Calculations with CP2K at the LDA level supply the density of states near the Fermi level and work function of the 17 films that contain titanium assembled in the table. The geometries entering these calculations stem from an earlier relaxation with r2SCAN.

```
crystal          crystal structure    film  DOS within 0.2 eV of the Fermi level (states/eV per atom)  work function (eV)
ZrTi2CN2(110)                 I4mm   8.7 Å                                                      0.270                 3.3
TiB2(10-11)                 P6/mmm  10.1 Å                                                      0.317                 4.9
TiNi3(0001)               P6_3/mmc  18.5 Å                                                      0.407                 5.1
TiAl2(001)                I4_1/amd   6.0 Å                                                      0.435                 4.4
TiCrC2(11-20)                 R-3m   8.8 Å                                                      0.476                 4.5
ScTi2N3(010)                  Immm   4.3 Å                                                      0.483                 2.8
YTi2S4I(101)                P4/mmm  12.4 Å                                                      0.552                 5.0
Ti2GaC(10-10)             P6_3/mmc  13.2 Å                                                      0.560                 3.8
TiSiGe(001)                   P2/c   8.4 Å                                                      0.694                 4.4
TiFe(110)                CsCl type  12.4 Å                                                      0.724                 4.5
ZrTiN2(11-20)                P-6m2   4.6 Å                                                      0.732                 3.6
TiSb2(101)                  I4/mcm   6.5 Å                                                      0.749                 4.7
Ti2Ag2SiGe(100)             Pmn2_1   7.6 Å                                                      0.941                 4.5
Ti2Mo2CN(010)                 Imm2   6.3 Å                                                      0.960                 4.2
Ti2Ni2SiGe(010)             P2_1/m   7.3 Å                                                      1.038                 4.5
TiAl(101)                   P4/mmm   6.9 Å                                                      1.275                 4.5
Ti3Al2Mo(10-10)              P-3m1   3.9 Å                                                      1.329                 4.1
```

The largest work function in the set belongs to TiNi3(0001) (5.1 eV), and the smallest to ScTi2N3(010) (2.8 eV). The densities of states near the Fermi level do not follow the work functions in any recognisable way across these crystals. The 4 crystals that contain nitrogen have a mean work function of 3.5 eV, compared with 4.5 eV for the remainder.